Computed defect formation energy, maximum shift of a host atom and outward shift of the neighbours across point defects in crystals that contain nickel

This table covers 9 point defects in crystals that contain nickel. It shows defect formation energy, maximum shift of a host atom and outward shift of the neighbours. Each value is a MACE-MPA-0 result from MACE.

| crystal | crystal structure | defect | defect formation energy (eV) | max. shift of a host atom (Å) | mean outward shift of neighbours (Å) |
|---|---|---|---|---|---|
| Y2NiPdBi2 | R3m | Ni-on-Pd antisite, cell of 24 atoms | 0.803 | 0.068 | −0.056 |
| CeNiAs | P6_3/mmc | Ni vacancy, cell of 23 atoms | 0.748 | 0.052 | −0.052 |
| NiPd | C2/m | Pd vacancy (next to 10 Ni and 2 Pd), cell of 23 atoms | 1.631 | 0.079 | −0.050 |
| HfCoNiSi2 | I-4m2 | Hf vacancy, cell of 24 atoms | 3.435 | 0.051 | 0.000 |
| Co3NiSi8 | Pm-3m | Ni-on-Si antisite, cell of 24 atoms | 0.607 | 0.082 | 0.061 |
| InNi3Bi | P-6m2 | In vacancy, cell of 29 atoms | 2.504 | 0.211 | 0.073 |
| Ni3PtSi4 | Pm | Pt-on-Ni antisite (site 2 of 3), cell of 32 atoms | −0.179 | 0.117 | 0.074 |
| NiSi3P4 | Fmm2 | Si-on-Ni antisite, +0.75% biaxial strain in the (110) plane, cell of 32 atoms | 3.167 | 0.181 | 0.153 |
| Co3Ni3As4P2 | Cm | Ni-on-As antisite (site 3 of 4), cell of 24 atoms | 1.270 | 0.728 | 0.201 |

Look at maximum shift of a host atom and outward shift of the neighbours side by side. A larger maximum shift of a host atom usually comes with a larger outward shift of the neighbours. The Ni-on-Pd antisite in Y2NiPdBi2 goes against this. Its maximum shift of a host atom is larger than that of the Hf vacancy in HfCoNiSi2, 0.068 Å against 0.051 Å. Yet its outward shift of the neighbours is smaller: −0.056 Å against 0.000 Å. All defects here are neutral. Energies refer to atoms exchanged with the pure elements.